### Computed outward shift of the neighbours and maximum shift of a host atom in point defects in crystals that contain ruthenium

This table holds 6 point defects in crystals that contain ruthenium. The outward shift of the neighbours and maximum shift of a host atom shown for each were calculated with MACE-MPA-0+D3(BJ) in MACE 0.3.16.

| crystal | crystal structure | defect | mean outward shift of neighbours (Å) | max. shift of a host atom (Å) |
|---|---|---|---|---|
| CaRu2O6 | P-31m | Ca-on-Ru antisite, cell of 27 atoms | 0.30 | 0.310 |
| Ba2Sr2RuMoO8 | Amm2 | Ba vacancy (site 1 of 2), cell of 27 atoms | 0.05 | 0.160 |
| Ru2Bi2O7 | Fd-3m | Bi-on-Ru antisite, cell of 44 atoms | 0.23 | 0.282 |
| KBa3Ru2O9 | P6_3/mmc | Ru vacancy, cell of 29 atoms | 0.53 | 0.692 |
| Al2Ru | I4/mmm | Ru-on-Al antisite, cell of 27 atoms | -0.01 | 0.257 |
| LiRuBi2O6 | P2_1/c | Li vacancy, cell of 39 atoms | 0.08 | 0.190 |

A larger maximum shift of a host atom tends to come with a larger outward shift of the neighbours here, although the pattern is not strict. Among the exceptions I count the Ru-on-Al antisite in Al2Ru and the Ba vacancy in Ba2Sr2RuMoO8. Here the crystal with the larger maximum shift of a host atom, the Ru-on-Al antisite in Al2Ru (0.257 Å against 0.160 Å), has the smaller outward shift of the neighbours (-0.01 Å against 0.05 Å). The largest outward shift of the neighbours in the table belongs to the Ru vacancy in KBa3Ru2O9 (0.53 Å), the smallest to the Ru-on-Al antisite in Al2Ru (-0.01 Å).